**Computed mean nearest-neighbour distance and surface energy for films with (001) faces**

This table gathers mean nearest-neighbour distance and surface energy for 9 films with (001) faces. All of them came from SevenNet-l3i5 calculations run in SevenNet 0.13.0.

| crystal | crystal structure | film | mean nearest-neighbour distance (Å) | surface energy (J/m²) |
|---|---|---|---|---|
| Sr2NF(001) | Fd-3m | 13.2 Å | 2.5947 | 0.411 |
| PtSi(001) | Pnma | 12.0 Å | 2.4516 | 1.285 |
| NbNO(001) | P2_1/c | 7.6 Å | 1.9349 | 1.093 |
| BaSe(001) | rock salt | 13.1 Å | 3.2686 | 0.260 |
| Ir(001) | fcc | 9.6 Å | 2.7004 | 2.679 |
| Mo(001) | bcc | 11.0 Å | 2.6902 | 3.578 |
| Sr2CuO4(001) | I4/mmm | 6.1 Å | 2.1475 | 0.465 |
| PtSb2(001) | Pa-3 | 13.1 Å | 2.6754 | 0.580 |
| NiCu2(001) | I4/mmm | 15.8 Å | 2.5010 | 1.465 |

The surface energy ranged from 0.260 J/m² for BaSe(001) to 3.578 J/m² for Mo(001). In this table, the surface energy and the mean nearest-neighbour distance showed no clear relation to each other.